Mean nearest-neighbour distance, band gap and density across crystals of space group R3m that contain sulfur

For 10 crystals of space group R3m that contain sulfur we calculated the mean nearest-neighbour distance, band gap and density with PBE in SIESTA, and the results are gathered in the table below. The mean atomic mass is included for reference and is fixed by the formula, not by any calculation.

\begin{tabular}{lrrrr}
\hline
crystal & mean nearest-neighbour distance (Å) & mean atomic mass (u) & band gap (eV) & density (g/cm³) \\
\hline
MgZn4S5 & 2.382 & 44.6 & 2.313 & 3.504 \\
MgCdS2 & 2.506 & 50.2 & 1.941 & 3.349 \\
MgCd4S5 & 2.532 & 63.4 & 1.454 & 4.161 \\
Al2CS & 2.056 & 24.5 & 0.883 & 2.562 \\
MgHg4S5 & 2.543 & 98.7 & 0.210 & 6.387 \\
Hg5TeSeS3 & 2.644 & 130.6 & 0.000 & 7.311 \\
GaAuTeS & 2.446 & 106.6 & 0.000 & 6.507 \\
NaVS2 & 2.564 & 34.5 & 0.000 & 3.084 \\
Cd3GeS4 & 2.622 & 67.3 & 0.000 & 5.385 \\
ZnCd7Te4S4 & 2.619 & 93.2 & 0.000 & 5.223 \\
\hline
\end{tabular}

Sorting the table by mean nearest-neighbour distance shows the band gap mostly falling, so crystals with a larger mean nearest-neighbour distance usually have a smaller band gap. One exception to this is MgHg4S5, which has a larger mean nearest-neighbour distance than GaAuTeS (2.543 Å against 2.446 Å), yet its band gap of 0.210 eV is larger than the 0.000 eV of GaAuTeS. MgCd4S5 and MgHg4S5 match closely in mean nearest-neighbour distance (2.532 Å versus 2.543 Å) but are well apart in band gap, where MgCd4S5 has 1.454 eV and MgHg4S5 has 0.210 eV.